For 11 crystals of space group P3m1 that contain nitrogen, the table gives Fermi velocities. Everything in it was computed with PBEsol in GPAW. Before these calculations, the structures had been relaxed with PBE, which is another method. The values for mean atomic mass follow from the formula alone and weren't calculated.

\begin{tabular}{lrr}
\hline
crystal & mean atomic mass (u) & mean Fermi velocity (×10⁵ m/s) \\
\hline
MnGeN2 & 38.9 & 2.6 \\
B2SbN & 39.3 & 4.2 \\
NbVN2 & 43.0 & 2.6 \\
Ni2BrN & 52.8 & 2.3 \\
NbMoN2 & 54.2 & 3.1 \\
CdSnN2 & 64.8 & 1.8 \\
TiWN2 & 64.9 & 2.4 \\
HfMoCN & 75.1 & 3.5 \\
TaNbN2 & 75.5 & 3.3 \\
TaMoN2 & 76.2 & 2.8 \\
HgSiBiN & 112.9 & 3.1 \\
\hline
\end{tabular}

At the top end for Fermi velocity is B2SbN with 4.2 ×10⁵ m/s. At the bottom is CdSnN2 with 1.8 ×10⁵ m/s. The Fermi velocity and the mean atomic mass don't appear to be related in any obvious way here.